Crystals of space group I4mm that contain oxygen: lattice parameter c, transverse speed of sound, band gap and elastic constant C44

Lattice parameter c, transverse speed of sound, band gap and elastic constant C44, calculated with PBEsol in Quantum ESPRESSO 7.5, for 7 crystals of space group I4mm that contain oxygen. Values are below. These calculations do not show whether all of these crystals can be made. Some exist only on paper.

```
crystal	c (Å)	transverse speed of sound (km/s)	band gap (eV)	C44 (GPa)
ZrHfN2O	10.93	2.603	1.68	18.71
LaAlPbO4	12.58	2.733	2.35	44.57
HfTiN2O	10.37	2.743	0.97	22.36
Ca4SbAsO	15.97	3.161	1.04	33.55
BaLaAlO4	12.75	3.313	2.69	62.86
BaSrTiO4	12.92	3.374	1.92	47.37
CaLaAlO4	12.22	4.107	3.02	97.42
```

- Trend: higher elastic constant C44, higher transverse speed of sound. It holds for most rows, not all.
- Not all pairs follow. For LaAlPbO4, elastic constant C44 is 44.57 GPa and transverse speed of sound is 2.733 km/s. For HfTiN2O, elastic constant C44 is 22.36 GPa and transverse speed of sound is 2.743 km/s. So the higher elastic constant C44 comes with the lower transverse speed of sound here.
- CaLaAlO4 has the highest transverse speed of sound in the table, 4.107 km/s. ZrHfN2O has the lowest, 2.603 km/s.